Values of surface energy, band gap, ionisation energy and electron affinity obtained for films with (010) faces that contain nitrogen

For 10 films with (010) faces that contain nitrogen, the surface energy, band gap, ionisation energy and electron affinity were calculated with PBEsol using CP2K, and the results are given in the following table.

```
crystal        crystal structure    film  surface energy (J/m²)  band gap (eV)  ionisation energy (eV)  electron affinity (eV)
RbC2N3(010)                 Pbcm   9.8 Å                   0.11           4.42                    6.16                     1.7
LaCN2Cl(010)              P2_1/m   8.0 Å                   0.72           3.37                    5.58                     2.2
ZrSiN2F2(010)               Fdd2   9.8 Å                   0.99           2.86                    6.32                     3.5
ZnSiN2(010)               Pna2_1   9.4 Å                   2.15           2.49                    6.20                     3.7
HfWN2O2(010)                  Pc   5.0 Å                   0.55           2.41                    7.59                     5.2
ScAlGaN3(010)               Imm2   8.7 Å                   1.11           1.88                    4.60                     2.7
ZnGeN2(010)               Pna2_1  12.8 Å                   1.79           1.68                    6.12                     4.4
ScGaN2(010)               Pmc2_1   5.9 Å                   1.73           1.65                    3.81                     2.2
Y2ScAlN4(010)               C2/m   8.1 Å                   2.33           0.61                    3.09                     2.5
Ge2SiN4(010)              P2_1/m   4.5 Å                   2.42           0.50                    5.98                     5.5
```

- The surface energy ranged from 0.11 J/m² for RbC2N3(010) to 2.42 J/m² for Ge2SiN4(010).
- On the whole, where the surface energy was higher, the band gap was smaller.
- This tendency did not hold for ZrSiN2F2(010) and HfWN2O2(010). Although ZrSiN2F2(010) had the higher surface energy (0.99 J/m² against 0.55 J/m²), its band gap of 2.86 eV was larger than the 2.41 eV of HfWN2O2(010).
- The tendency was likewise broken by ZnSiN2(010) relative to ScAlGaN3(010). With 2.15 J/m², the surface energy of ZnSiN2(010) was higher than the 1.11 J/m² of ScAlGaN3(010), whereas the band gap of ZnSiN2(010) was larger, at 2.49 eV compared with 1.88 eV.